Calculations with PBE in CP2K 2026.2 supplied the formation energy, density and volume per atom shown for the 18 crystals that contain silicon in this table. The column of mean atomic masses is derived from the formulas and is independent of the calculations.

```
crystal         structure  formation energy (eV/atom)  mean atomic mass (u)  density (g/cm³)  volume per atom (Å³)
Ni3Pt3Si2Ge         I-4m2                     -0.4519                    99           11.110                  14.8
Hf3Si2Ge2SnO16       Pmm2                     -2.4285                    46            7.127                  10.8
TaSiAs             P4/nmm                     -0.5081                    95            9.642                  16.3
ZrSi2GeO8            Imm2                     -2.3477                    29            4.878                   9.9
SiSn            rock salt                      0.3982                    73            5.299                  23.0
WSi2GeO8               Pm                     -2.0531                    37            6.582                   9.3
HfWSi2Ge2              C2                     -0.1976                    94            9.756                  16.0
In2SiGeO7              Cm                     -1.8356                    40            5.134                  13.0
CoIr2Si6            P-3m1                     -0.3932                    68            7.684                  14.7
Zr3HfSi8             Amm2                     -0.6511                    56            5.611                  16.7
SiSn7               P-43m                      0.0695                   107            5.121                  34.8
TiTaSi2              R-3m                     -0.2866                    71            7.092                  16.7
CoNi2IrSi4         P2_1/m                     -0.5172                    60            7.829                  12.7
Li18Si3Ge5           P3m1                     -0.3132                    22            2.366                  15.5
Ni4Si3Ge               Pm                     -0.4102                    49            6.408                  12.7
Sr2TiSi2O8           P4bm                     -2.9894                    31            3.659                  14.2
Pt2SiGe            P2_1/m                     -0.5471                   123           12.580                  16.2
TiReSi              P-62m                     -0.7158                    87           10.046                  14.4
```

At 12.580 g/cm³, the density of Pt2SiGe is the highest listed, whereas that of Li18Si3Ge5, at 2.366 g/cm³, is the lowest. On the whole, the density follows the mean atomic mass. Where the mean atomic mass is higher, the density is usually higher too. Compare SiSn7 with CoNi2IrSi4. The former has the higher mean atomic mass, 107 u against 60 u, but its density is lower, 5.121 g/cm³ against 7.829 g/cm³. The atoms of SiSn7 are heavier than those of CoNi2IrSi4, yet SiSn7 is less dense. The explanation is the volume per atom, which is 34.8 Å³ for SiSn7 and only 12.7 Å³ for CoNi2IrSi4.